Static permittivity, elastic constant C12 and elastic constant C44 computed for crystals of two elements

This section treats 7 crystals of two elements. The table gives their static permittivity, elastic constant C12 and elastic constant C44, each computed with r2SCAN in the unnamed plane-wave code.

```
crystal	structure	static relative permittivity	C12 (GPa)	C44 (GPa)
RbF	rock salt	6.11	13.0	9
AgBr	rock salt	12.36	35.0	8
CdS	P6_3mc	9.04	52.7	15
PbF2	fluorite	31.08	59.1	23
La2O3	P-3m1	26.05	127.0	64
WN2	P-6m2	13.29	196.3	231
ZrO2	P4_2/nmc	55.40	228.5	27
```

Crystals with a higher elastic constant C12 mostly have a higher static permittivity as well. One exception concerns WN2 and PbF2: WN2 has the higher elastic constant C12, 196.3 GPa compared with 59.1 GPa, but its static permittivity, 13.29, is lower than the 31.08 of PbF2. For the static permittivity, ZrO2 marks the upper end of the table at 55.40, and RbF marks the lower end at 6.11.